For 17 crystals that contain aluminium I ran PBE calculations in GPAW. The table shows the resulting density of states near the Fermi level, Fermi velocity and mean nearest-neighbour distance. The average atomic mass is fixed by the formula, so it doesn't depend on the calculations.

```
crystal      structure  DOS within 0.2 eV of the Fermi level (states/eV per atom)  mean atomic mass (u)  mean Fermi velocity (×10⁵ m/s)  mean nearest-neighbour distance (Å)
YAlAu     half-Heusler                                                      1.440                 104.3                             2.1                                2.861
AlRu2W         Heusler                                                      1.019                 103.2                             2.5                                2.653
MnAl         CsCl type                                                      0.979                  41.0                             2.7                                2.553
MnAlNiSn         F-43m                                                      0.685                  64.8                             3.0                                2.730
HfAlC2           P-6m2                                                      0.649                  57.4                             3.9                                2.158
AlPb3            P-6m2                                                      0.578                 162.1                             9.5                                3.222
AlNiCu            P3m1                                                      0.547                  49.7                             4.8                                2.493
TiAl2W            Pmmm                                                      0.527                  71.4                             4.2                                2.724
TiAl3             Imm2                                                      0.454                  32.2                             5.0                                2.806
Al2CuRh           P4mm                                                      0.439                  55.1                             4.8                                2.541
ScZnAlPd         F-43m                                                      0.429                  60.9                             5.3                                2.768
Al2CuAg        Heusler                                                      0.416                  56.3                             9.2                                2.705
Al3Ga             C2/m                                                      0.409                  37.7                            12.5                                2.858
ZnAlAu    half-Heusler                                                      0.349                  96.4                            11.8                                2.634
ZnAl              R-3m                                                      0.313                  46.2                            14.4                                2.773
TaAlCuAg          P4mm                                                      0.308                  94.8                             6.2                                2.673
AlBiN2          P4/mmm                                                      0.198                  66.0                             7.4                                2.376
```

The Fermi velocity and the density of states near the Fermi level run against each other fairly well: a higher Fermi velocity mostly means a lower density of states near the Fermi level, with some exceptions. One case that doesn't fit is AlPb3 compared with Al2CuRh. The Fermi velocity of AlPb3 is 9.5 ×10⁵ m/s and that of Al2CuRh is 4.8 ×10⁵ m/s, but the density of states near the Fermi level of AlPb3 (0.578 states/eV per atom) is higher than the 0.439 states/eV per atom of Al2CuRh. The 3 crystals that contain zinc have a mean Fermi velocity of 10.5 ×10⁵ m/s, the others one of 5.6 ×10⁵ m/s. ZnAl has the highest Fermi velocity in the table at 14.4 ×10⁵ m/s, and YAlAu has the lowest Fermi velocity at 2.1 ×10⁵ m/s.